The table lists surface energy and mean nearest-neighbour distance for 8 films with (111) faces. All values were calculated with PET-MAD-S 1.6 in UPET 0.3.1.

| crystal | crystal structure | film | surface energy (J/m²) | mean nearest-neighbour distance (Å) |
|---|---|---|---|---|
| W(111) | bcc | 10.9 Å | 4.002 | 2.6256 |
| Fe(111) | fcc | 9.8 Å | 2.898 | 2.3401 |
| Pt3Rh(111) | Cu3Au type | 6.7 Å | 1.848 | 2.7262 |
| Ag(111) | fcc | 12.0 Å | 0.920 | 2.9008 |
| Ga2Au(111) | antifluorite | 10.5 Å | 0.755 | 2.6130 |
| InAg3(111) | Cu3Au type | 7.3 Å | 0.731 | 2.9481 |
| CdF2(111) | fluorite | 6.3 Å | 0.513 | 2.3285 |
| Cs2HfCl6(111) | Fm-3m | 6.0 Å | 0.078 | 2.7045 |

The mean nearest-neighbour distance and the surface energy show no clear relation in this table. By mean nearest-neighbour distance, Pt3Rh(111) and Cs2HfCl6(111) are almost equal, at 2.7262 Å and 2.7045 Å. By surface energy, they are not, at 1.848 J/m² and 0.078 J/m².